Calculated with PBEsol in VASP, the volume per atom, density and net spin moment per atom of 6 crystals that contain magnesium are summarized in the following table. Only the mean atomic mass is derived from the formula, not from the calculations.

```
crystal	structure	volume per atom (Å³)	mean atomic mass (u)	density (g/cm³)	net moment per atom (μB)
MgCr4CoO8	F-43m	10.254	29.94	4.85	1.07
LiNdMgHg	F-43m	23.432	94.02	6.66	0.97
Pr2MgSnO6	P4/mmm	12.371	52.08	6.99	0.40
MgV2ZnO6	Amm2	13.880	28.76	3.44	0.20
Mg14MnCuO16	P4/mmm	9.396	22.34	3.95	0.13
MgCr4S6	R-3	15.030	38.60	4.27	0.01
```

Across the table, mean atomic mass and volume per atom broadly rise together. One departure from this trend involves MgCr4CoO8 and MgV2ZnO6: although the mean atomic mass of MgCr4CoO8 is higher (29.94 u versus 28.76 u), its volume per atom, 10.254 Å³, is smaller than that of MgV2ZnO6, 13.880 Å³. At 23.432 Å³, the volume per atom of LiNdMgHg is the largest in the table. That of Mg14MnCuO16, 9.396 Å³, is the smallest.

Whether each of these crystals can actually be made is not established by such calculations. Some are known only on paper.